**Crystals of space group Pm-3m: volume per atom and maximum atomic spin moment**

Listed below are 7 crystals of space group Pm-3m with their volume per atom and maximum atomic spin moment, as obtained from PBEsol calculations in VASP.

| crystal | volume per atom (Å³) | max. spin moment of an atom (μB) |
|---|---|---|
| TiFe3N | 10.2 | 0.510 |
| MnNi2Sb | 13.8 | 3.513 |
| Mn4Co8PbSb3 | 13.2 | 3.398 |
| AlFe3C | 10.2 | 1.026 |
| EuB6 | 10.0 | 6.469 |
| AlFe3Si | 14.0 | 1.730 |
| AlFe3Ge | 15.6 | 2.010 |

Among the listed crystals, the maximum atomic spin moment of EuB6 is largest and that of TiFe3N is smallest, with 6.469 μB and 0.510 μB respectively. From these values, no systematic dependence of the maximum atomic spin moment on the volume per atom can be identified. For the series AlFe3C 1.026 μB, AlFe3Si 1.730 μB, AlFe3Ge 2.010 μB, where only one element changes down its group, the maximum atomic spin moment is found to increase monotonically. The volume per atom of AlFe3C is 10.2 Å³ and that of EuB6 is 10.0 Å³, so the two are close in this respect. Their maximum atomic spin moment, however, is 1.026 μB and 6.469 μB respectively.